**Computed c/a ratio and volume per atom, crystals that contain selenium**

Below are c/a ratio and volume per atom for 7 crystals that contain selenium. All values come from PBE calculations run in the unnamed code.

```
crystal	structure	c/a	volume per atom (Å³)
Cu2ZnSnSe4	I-42m	2.00	23.92
SnSe2	rutile	0.61	28.90
LiNbSe2	P6_3/mmc	3.86	18.35
GaCuSe2	chalcopyrite	1.99	22.64
CdSe	wurtzite	1.63	29.75
Cu2ZnSnSe4	I-4	2.00	23.93
LuCuSe2	R-3m	4.61	21.20
```

LuCuSe2 and SnSe2 mark the two ends of the range in c/a ratio, with 4.61 and 0.61. Most crystals with a larger c/a ratio have a smaller volume per atom, with some exceptions. Compare Cu2ZnSnSe4 (I-4) and GaCuSe2. With 2.00, the c/a ratio of Cu2ZnSnSe4 (I-4) is larger than the 1.99 of GaCuSe2, yet its volume per atom, 23.93 Å³, is larger than 22.64 Å³.